Using Elk with PBE, we obtained the density of states near the Fermi level and Fermi velocity of 11 crystals that contain titanium, listed in the table below. Structures used here come from earlier relaxations with PBEsol. The mean atomic mass column is computed from the chemical formula alone.

\begin{tabular}{lrrr}
\hline
crystal & mean atomic mass (u) & DOS within 0.2 eV of the Fermi level (states/eV per atom) & mean Fermi velocity (×10⁵ m/s) \\
\hline
TiOs (CsCl type) & 119 & 0.19 & 7.773 \\
TiFe (CsCl type) & 52 & 0.27 & 4.518 \\
TiNbC2 (P-3m1) & 41 & 0.36 & 4.791 \\
HfTiGe2 (Amm2) & 93 & 0.44 & 4.110 \\
TiTaAl2 (I4/mmm) & 71 & 0.61 & 4.425 \\
TiMoH (Cm) & 48 & 0.73 & 3.573 \\
Ti2Co (antifluorite) & 52 & 0.96 & 2.853 \\
TiAgPtRu (F-43m) & 113 & 1.04 & 2.452 \\
TiAlRuW (F-43m) & 90 & 1.25 & 2.920 \\
TiW (Cmmm) & 116 & 1.36 & 4.154 \\
CeTi (R-3m) & 94 & 2.52 & 2.416 \\
\hline
\end{tabular}

- No crystal in the table exceeds the Fermi velocity of TiOs, and none falls below that of CeTi.
- The table shows a tendency for the Fermi velocity to drop as the density of states near the Fermi level rises.
- TiW and Ti2Co go against this tendency. TiW has the higher density of states near the Fermi level (1.36 states/eV per atom against 0.96 states/eV per atom), yet its Fermi velocity, 4.154 ×10⁵ m/s, is higher than that of Ti2Co, 2.853 ×10⁵ m/s.